**Results for crystals that contain platinum: formation energy and mean nearest-neighbour distance**

The following table presents the formation energy and mean nearest-neighbour distance of 10 crystals that contain platinum, as calculated with PBE using GPAW. The mean atomic mass follows from the formula of each compound and is included for reference, not as a calculated result.

| crystal | structure | mean atomic mass (u) | formation energy (eV/atom) | mean nearest-neighbour distance (Å) |
|---|---|---|---|---|
| TiPtSi | F222 | 90.34 | -0.5710 | 2.6136 |
| CoCuPt2 | Pmmm | 128.16 | -0.1003 | 2.6588 |
| Co3Pt2W5 | P4/mmm | 148.62 | -0.0511 | 2.6421 |
| TaAl2Pt | I4/mmm | 107.50 | -0.2957 | 2.8180 |
| PtP2 | C2/c | 85.68 | -0.5944 | 2.2773 |
| AlNiPt | P3m1 | 93.58 | -0.4261 | 2.4933 |
| InPt5As | P4/mmm | 166.45 | -0.3321 | 2.6389 |
| Ni2PdPt | I4/mmm | 104.72 | -0.0314 | 2.6362 |
| Al2CoPt | P4/mmm | 76.99 | -0.7331 | 2.5508 |
| NiPtGe2 | Pmn2_1 | 99.76 | -0.3763 | 2.4475 |

A larger mean nearest-neighbour distance is, for the most part, accompanied by a higher mean atomic mass. TaAl2Pt and InPt5As do not follow the tendency. The mean nearest-neighbour distance is 2.8180 Å for TaAl2Pt and 2.6389 Å for InPt5As, so larger for TaAl2Pt, while the mean atomic mass of TaAl2Pt (107.50 u) is lower than that of InPt5As (166.45 u). In the comparison of TiPtSi with NiPtGe2, the expected relation is again not observed: TiPtSi shows the larger mean nearest-neighbour distance (2.6136 Å versus 2.4475 Å), and yet its mean atomic mass of 90.34 u is lower than the value of 99.76 u for NiPtGe2. The crystals Co3Pt2W5 and Ni2PdPt are almost equal in mean nearest-neighbour distance (2.6421 Å and 2.6362 Å) but distinctly different in mean atomic mass (148.62 u and 104.72 u). The largest mean nearest-neighbour distance in the table belongs to TaAl2Pt, with 2.8180 Å. The smallest mean nearest-neighbour distance is that of PtP2, with 2.2773 Å.